Computed maximum atomic spin moment and maximum gap near the Fermi level for vanadium-doped crystals

Below are maximum atomic spin moment and maximum gap near the Fermi level for 8 vanadium-doped crystals. All numbers come from our own HSE06 calculations in VASP 6.6.1. We take structures that were relaxed beforehand with r2SCAN, not with the method of these calculations.

| crystal | crystal structure | defect | max. spin moment of an atom (μB) | max. gap near the Fermi level (eV) |
|---|---|---|---|---|
| Li2ZrTeO6 | R3 | V-doped, cell of 40 atoms | 0.3 | 3.1 |
| GeO2 | rutile | V-doped, cell of 24 atoms | 1.0 | 3.2 |
| HgTe | P3_221 | V-doped, cell of 24 atoms | 2.6 | 1.1 |
| Hf2Si3C5 | R3m | V-doped, cell of 30 atoms | 0.6 | 0.3 |
| Mg3WN4 | Pmn2_1 | V-doped, cell of 32 atoms | 0.3 | 3.4 |
| GaCuSe2 | I-42d | V-doped, cell of 32 atoms | 2.0 | 1.6 |
| CaWO4 | I4_1/a | V-doped, cell of 24 atoms | 0.2 | 3.9 |
| CdTe | P3_121 | V-doped, cell of 24 atoms | 2.7 | 1.1 |

- V-doped CaWO4 has the largest maximum gap near the Fermi level in the table, at 3.9 eV, and V-doped Hf2Si3C5 the smallest, at 0.3 eV.
- The maximum gap near the Fermi level and the maximum atomic spin moment tend to move in opposite directions: a larger maximum gap near the Fermi level usually comes with a smaller maximum atomic spin moment.
- Not every pair follows the pattern. For V-doped GaCuSe2 and V-doped Hf2Si3C5, the maximum gaps near the Fermi level are 1.6 eV and 0.3 eV, so V-doped GaCuSe2 has the larger maximum gap near the Fermi level, yet the maximum atomic spin moments are 2.0 μB and 0.6 μB, and the maximum atomic spin moment of V-doped GaCuSe2 is the larger one.